### Calculated maximum zone-centre phonon frequency without LO shift, minimum optical phonon frequency, volume per atom and formation energy for crystals of three elements

The table below lists maximum zone-centre phonon frequency without LO shift, minimum optical phonon frequency, volume per atom and formation energy for 6 crystals of three elements. All values were calculated with PBE in Quantum ESPRESSO.

```
crystal  structure  max. phonon at Γ, no LO shift (cm⁻¹)  min. optical phonon at Γ (cm⁻¹)  volume per atom (Å³)  formation energy (eV/atom)
AgAuSn      I4/mmm                                   136                            35.76                20.833                      -0.107
PbIBr       P4/nmm                                   109                           -25.70                38.094                      -0.831
Cs2HBr      P4/mmm                                   449                            24.16                36.287                      -0.955
KNaCl2        R-3m                                   178                           103.89                27.435                      -1.903
La2SO2       P-3m1                                   393                            99.94                19.986                      -3.167
ZnCdO2         R3m                                   510                            62.81                14.537                      -1.149
```

The formation energy ranges from -3.167 eV/atom for La2SO2 to -0.107 eV/atom for AgAuSn. Crystals with a higher minimum optical phonon frequency mostly have a lower formation energy. AgAuSn and PbIBr do not fit. With 35.76 cm⁻¹ against -25.70 cm⁻¹, AgAuSn has the higher minimum optical phonon frequency. Its formation energy, -0.107 eV/atom, is nonetheless higher than that of PbIBr, -0.831 eV/atom. Read negative values as imaginary frequencies. Any such value means this form of the structure is not stable.